### Computed substitution energy, change in volume per atom and distance to the site's neighbours of point defects in crystals that contain tantalum

Below you will find substitution energy, change in volume per atom and distance to the site's neighbours of 9 point defects in crystals that contain tantalum. The numbers come from SevenNet-l3i5 calculations run in SevenNet.

| crystal | crystal structure | defect | substitution energy (eV) | change in volume (%) | mean distance to neighbours (Å) |
|---|---|---|---|---|---|
| KLaTa2O6 | P4/mmm | N-doped, cell of 30 atoms | 2.25 | -0.012 | 1.95 |
| TaNbN | P31m | O-doped, cell of 27 atoms | 0.01 | -0.004 | 2.22 |
| Ba2TaSnO6 | P4/mmm | Sb-doped, cell of 40 atoms | 0.69 | 1.743 | 2.25 |
| TaN | WC type | O-doped, cell of 36 atoms | -0.94 | -0.015 | 2.27 |
| ScTaN2 | P6_3/mmc | Y-doped, cell of 32 atoms | 1.17 | 1.325 | 2.29 |
| TaWMoP3 | P3m1 | C-doped, cell of 24 atoms | 2.24 | -2.222 | 2.35 |
| TaNbN2 | P-6m2 | S-doped, cell of 48 atoms | 1.54 | 1.418 | 2.39 |
| Ta2NbGe6 | C222 | W-doped, cell of 36 atoms | 1.15 | -0.634 | 2.79 |
| TaSnS2 | P6_3/mmc | I-doped, cell of 32 atoms | 1.66 | 2.847 | 2.81 |

The highest substitution energy in the table belongs to N-doped KLaTa2O6, at 2.25 eV, and the lowest to O-doped TaN, at -0.94 eV. There is no obvious pattern connecting distance to the site's neighbours with substitution energy in the table. Averaged over the 4 crystals that contain nitrogen, the substitution energy is 0.45 eV. The others average 1.60 eV. For Sb-doped Ba2TaSnO6 and O-doped TaN the distance to the site's neighbours is almost equal (2.25 Å vs. 2.27 Å), whereas the substitution energy is clearly different (0.69 eV vs. -0.94 eV). Quick note on the defects: they are neutral, and the energies assume exchange of atoms with the pure elements.